In this exercise we work with 6 crystals that contain silver, whose effective electron mass and minimum direct gap were computed at the LAK level in VASP. These values were computed on structures relaxed beforehand with PBE. Keep in mind that the mean atomic mass follows from the formula alone.

```
crystal               electron mass (mₑ)  minimum direct gap (eV)  mean atomic mass (u)
NaAgS (Pnma)                         0.2                    0.577                  54.3
InAgPCl (P3m1)                       0.2                    1.524                  72.3
AlAgSeS (I2_12_12_1)                 0.2                    2.411                  61.5
VCdAgO4 (Pnma)                       0.9                    2.504                  47.9
KAgBr2 (P-3m1)                       0.3                    3.041                  76.7
AgBF4 (Cmcm)                         0.6                    3.514                  32.4
```

If the rows are compared pairwise, the one with the larger effective electron mass usually also has the larger minimum direct gap. Against the tendency, VCdAgO4 combines a larger effective electron mass than KAgBr2 (0.9 mₑ against 0.3 mₑ) with a minimum direct gap that is smaller (2.504 eV against 3.041 eV).